This entry records the change in volume per atom and distance to the site's neighbours of 14 point defects in crystals that contain carbon. The values came from PET-OMat-S calculations run in UPET.

```
crystal     crystal structure                                                              defect  change in volume (%)  mean distance to neighbours (Å)
SnC                      P3m1                                                             8.33% N                 0.178                           1.5324
Si5GeC4                  Imm2                                           P-doped, cell of 30 atoms                -0.500                           1.8439
SiC                       R3m                                                            4.17% Al                 0.829                           1.9998
Si6GeC5                  Pmm2                                                               20% B                 3.587                           2.0396
TiAl2Mo3C2               P3m1                                           N-doped, cell of 32 atoms                -0.266                           2.1003
HfNbW2C3                  R3m                                          Ti-doped, cell of 28 atoms                -0.336                           2.1477
Si5Ge3SnC3                 Cm                                           P-doped, cell of 24 atoms                -1.248                           2.3039
Si2GeC                    R3m                                          Sb-doped, cell of 32 atoms                 4.214                           2.3086
TiMoCN                   P3m1                                          In-doped, cell of 36 atoms                 1.906                           2.3106
HfC                    I4/mmm  N-doped, −0.8% biaxial strain in the (001) plane, cell of 32 atoms                -0.180                           2.3188
NbC                 rock salt                                                             6.25% N                -0.020                           2.3219
HfSiC2                   P3m1                                                             16.7% P                 9.178                           2.3503
Cr4AlGaC2               P-6m2                                                               25% P                 3.899                           2.3512
ZrHfC2                 P4/mmm                                                             6.25% O                -0.303                           2.3861
```

The largest distance to the site's neighbours in the table was found for ZrHfC2 with 6.25% O, at 2.3861 Å. The smallest distance to the site's neighbours was that of SnC with 8.33% N, at 1.5324 Å. The distance to the site's neighbours and the change in volume per atom did not follow each other in any clear way here. NbC with 6.25% N and HfSiC2 with 16.7% P had nearly the same distance to the site's neighbours (2.3219 Å and 2.3503 Å) but clearly different values of change in volume per atom (-0.020 % and 9.178 %).